**Electron affinity, ionisation energy and minimum direct gap of films that contain oxygen**

Here I have collected electron affinity, ionisation energy and minimum direct gap for 9 films that contain oxygen. All values were calculated with r2SCAN+rVV10, using VASP. The structures used here come from earlier relaxations with r2SCAN.

```
crystal,crystal structure,film,electron affinity (eV),ionisation energy (eV),minimum direct gap (eV)
ZrO2(010),P2_1/c,7.8 Å,1.4,3.837,2.49
LaOF(0001),R-3m,20.1 Å,1.4,5.835,4.47
NaCNO(11-20),R3m,5.2 Å,1.2,6.225,4.99
MgSiO3(11-20),R3c,9.7 Å,2.5,6.782,4.31
Sc2HfGeO7(010),Cm,8.8 Å,2.6,7.019,4.45
LaVO4(110),I4_1/amd,10.5 Å,4.2,7.417,3.21
BiVO4(110),I4_1/amd,5.2 Å,4.4,8.036,3.62
GeO2(110),rutile,15.6 Å,6.0,8.178,2.18
TiGeO4(010),Cmmm,6.4 Å,6.1,8.228,2.17
```

Broadly, a larger electron affinity comes with a higher ionisation energy in this table, although the pattern is not strict. The tendency does not hold for ZrO2(010) and NaCNO(11-20). Although ZrO2(010) has the larger electron affinity, 1.4 eV compared with 1.2 eV, its ionisation energy of 3.837 eV is lower than the 6.225 eV of NaCNO(11-20). Averaged over the 3 crystals that contain germanium, the electron affinity is 4.9 eV. For the rest it is 2.5 eV. The largest electron affinity in the table belongs to TiGeO4(010) (6.1 eV), the smallest to NaCNO(11-20) (1.2 eV).